The formation energy and volume per atom shown below were not measured but calculated, with PET-OMat-S in UPET, for 10 crystals of three elements.

```
crystal   structure  formation energy (eV/atom)  volume per atom (Å³)
Zr2NbN3        Cmmm                      -1.528                 11.78
HfTa2C3        C2/m                      -0.800                 11.60
Pb3Te2Se      P-3m1                      -0.460                 33.55
FeCo3Si2         Cm                      -0.389                 10.82
Ti2AlSb        Pmmm                      -0.303                 17.84
PdPt7Se8         Pm                      -0.301                 20.36
Au2PbP2        Cmcm                      -0.160                 21.68
Fe3CoNi8       Pmmm                      -0.080                 11.00
Ni3RhRu          Cm                       0.052                 12.05
CdCu2Pb     Heusler                       0.232                 18.66
```

Of all the crystals listed, Pb3Te2Se has the largest volume per atom (33.55 Å³) and FeCo3Si2 the smallest (10.82 Å³). If we compare the volume per atom with the formation energy, no clear pattern appears in these data. Zr2NbN3 and HfTa2C3 are close in volume per atom, at 11.78 Å³ and 11.60 Å³, but they differ clearly in formation energy, which is -1.528 eV/atom for Zr2NbN3 and -0.800 eV/atom for HfTa2C3.